Listed here are the change in volume per atom, distance to the site's neighbours and maximum gap near the Fermi level of 17 mercury-doped crystals, as obtained from PBEsol calculations run in the unnamed plane-wave code.

```
crystal,crystal structure,defect,change in volume (%),mean distance to neighbours (Å),max. gap near the Fermi level (eV)
Ag2SiTe3,Cmc2_1,"Hg-doped, cell of 36 atoms",1.1,2.84,0.254
InAlSb2,R3m,"Hg-doped, cell of 28 atoms",-0.5,2.75,0.312
CdSe,zinc blende,"Hg-doped, cell of 32 atoms",0.2,2.65,0.376
CdSiAs2,I-42d,"Hg-doped, cell of 40 atoms",0.1,2.63,0.514
ScTlS2,P6_3/mmc,"Hg-doped, cell of 32 atoms",-0.6,3.11,0.597
Al6SbAs5,P3m1,"Hg-doped, cell of 48 atoms",0.6,2.60,0.705
Cd2Si2As3P,C2,"Hg-doped, cell of 32 atoms",0.1,2.61,0.783
BeCdGe2P4,I-4,"Hg-doped, cell of 40 atoms",0.0,2.48,0.864
AlGa2In3P6,P31m,"Hg-doped, cell of 36 atoms",-0.4,2.50,0.870
Ga4GeO8,C2/m,"Hg-doped, cell of 26 atoms",5.4,2.22,0.919
Ga4CdO7,C2/c,"Hg-doped, cell of 24 atoms",2.0,2.17,1.363
AlInP2,P3m1,"Hg-doped, cell of 36 atoms",0.8,2.53,1.446
AlAsN2O,Cc,"Hg-doped, cell of 30 atoms",2.4,2.19,2.361
LaGaO3,R-3c,"Hg-doped, cell of 30 atoms",4.7,2.19,2.463
AlGaO3,R32,"Hg-doped, cell of 40 atoms",3.6,2.22,2.666
MgS,P6_3mc,"Hg-doped, cell of 48 atoms",0.5,2.54,2.722
TiZnO3,R-3,"Hg-doped, cell of 40 atoms",2.3,2.31,2.817
```

If one sorts the crystals by change in volume per atom, the distance to the site's neighbours mostly moves the other way: a larger change in volume per atom tends to come with a smaller distance to the site's neighbours. The tendency does not hold for Hg-doped Ag2SiTe3 and Hg-doped AlGa2In3P6. With 1.1 % against -0.4 %, Hg-doped Ag2SiTe3 has the larger change in volume per atom, but with 2.84 Å against 2.50 Å, its distance to the site's neighbours is larger. Hg-doped Al6SbAs5 and Hg-doped BeCdGe2P4 form a further exception. Of the two, Hg-doped Al6SbAs5 has the larger change in volume per atom, 0.6 % versus 0.0 % for Hg-doped BeCdGe2P4. Its distance to the site's neighbours, however, is larger: 2.60 Å for Hg-doped Al6SbAs5 and 2.48 Å for Hg-doped BeCdGe2P4.